# Formation energy and Young's modulus across a set of crystals of two elements

Below, formation energy and Young's modulus for 7 crystals of two elements. All of it was calculated in UPET at the PET-MAD-S 1.6 level.

```
crystal    structure  formation energy (eV/atom)  Young's modulus (GPa)
ZrAl2    cubic Laves                     −0.6161                    229
Pd3Mo         I4/mmm                     −0.0215                    204
Si3Ge           C2/m                      0.0021                    129
ScZn4         I4/mmm                     −0.2521                     78
ZnTe          P6_422                     −0.4308                     77
AgAu3     Cu3Au type                     −0.0308                     66
MgCd3     Cu3Au type                     −0.0596                     35
```

ZrAl2 has the highest Young's modulus in the table, 229 GPa, while MgCd3 has the lowest, 35 GPa. Knowing the formation energy here tells you little about the Young's modulus.